This brief covers 14 crystals that contain oxygen. Their mean nearest-neighbour distance, formation energy, band gap and density, as listed in the table, were calculated with PBEsol in VASP 6.6.1.

```
crystal                mean nearest-neighbour distance (Å)  formation energy (eV/atom)  band gap (eV)  density (g/cm³)
KHf2BiO6 (Fm-3m)                                      2.21                      −2.647           0.92             8.55
MgCd4O5 (P6_3mc)                                      2.13                      −1.331           0.00             5.95
Nb3MoO6 (R3)                                          2.08                      −2.200           0.00             7.04
LaTiAlPbO6 (P4_2/mmc)                                 2.07                      −2.898           2.18             7.53
Lu3NbO7 (Cmcm)                                        2.06                      −3.365           2.69             8.91
SrCaTiPtO6 (I-4)                                      2.05                      −2.449           0.94             6.65
ZnFeO2 (P-6m2)                                        1.98                      −1.084           0.00             5.58
YCoO3 (R-3c)                                          1.96                      −2.383           0.24             6.53
TaBiO4 (I4_1/amd)                                     1.94                      −2.147           2.80             8.03
InCu3O2 (Pmma)                                        1.93                      −0.403           0.00             6.15
Li2ScInO4 (P-3m1)                                     1.87                      −2.307           2.36             3.81
ZrGe3O8 (I-42m)                                       1.83                      −2.075           1.87             6.03
KAlSiO4 (P31c)                                        1.83                      −2.859           4.52             2.59
WSiSn2O8 (R3m)                                        1.76                      −1.836           1.70             3.00
```

A larger mean nearest-neighbour distance is, for the most part, accompanied by a higher density. The tendency does not hold for MgCd4O5 and TaBiO4. Although MgCd4O5 has a larger mean nearest-neighbour distance (2.13 Å, against 1.94 Å for TaBiO4), its density of 5.95 g/cm³ is lower than the 8.03 g/cm³ of TaBiO4. Of all entries, the mean nearest-neighbour distance is largest for KHf2BiO6, at 2.21 Å, and smallest for WSiSn2O8, at 1.76 Å.